Calculated mean nearest-neighbour distance and maximum atomic spin moment of films with (11-20) faces that contain copper

Below are 6 films with (11-20) faces that contain copper. The mean nearest-neighbour distance and maximum atomic spin moment in the table come from PBEsol calculations run in GPAW.

```json
[
  {"crystal": "Al2CoCu3(11-20)", "crystal structure": "R-3m", "film": "3.9 Å", "mean nearest-neighbour distance (Å)": 2.41, "max. spin moment of an atom (μB)": 1.16},
  {"crystal": "NiCu(11-20)", "crystal structure": "R-3m", "film": "7.4 Å", "mean nearest-neighbour distance (Å)": 2.40, "max. spin moment of an atom (μB)": 0.55},
  {"crystal": "CoCu2(11-20)", "crystal structure": "CdI2 type", "film": "6.2 Å", "mean nearest-neighbour distance (Å)": 2.40, "max. spin moment of an atom (μB)": 1.77},
  {"crystal": "CoCu(11-20)", "crystal structure": "WC type", "film": "6.1 Å", "mean nearest-neighbour distance (Å)": 2.36, "max. spin moment of an atom (μB)": 1.83},
  {"crystal": "CrCuSe2(11-20)", "crystal structure": "R3m", "film": "3.7 Å", "mean nearest-neighbour distance (Å)": 2.35, "max. spin moment of an atom (μB)": 2.81},
  {"crystal": "CrCuS2(11-20)", "crystal structure": "R3m", "film": "6.9 Å", "mean nearest-neighbour distance (Å)": 2.23, "max. spin moment of an atom (μB)": 2.72}
]
```

The maximum atomic spin moment and the mean nearest-neighbour distance tend to move in opposite directions in this table. Al2CoCu3(11-20) has a larger maximum atomic spin moment than NiCu(11-20) (1.16 μB vs. 0.55 μB), yet the mean nearest-neighbour distance of Al2CoCu3(11-20) is larger: 2.41 Å vs. 2.40 Å. Al2CoCu3(11-20) has the largest mean nearest-neighbour distance in the table at 2.41 Å, and CrCuS2(11-20) the smallest mean nearest-neighbour distance at 2.23 Å.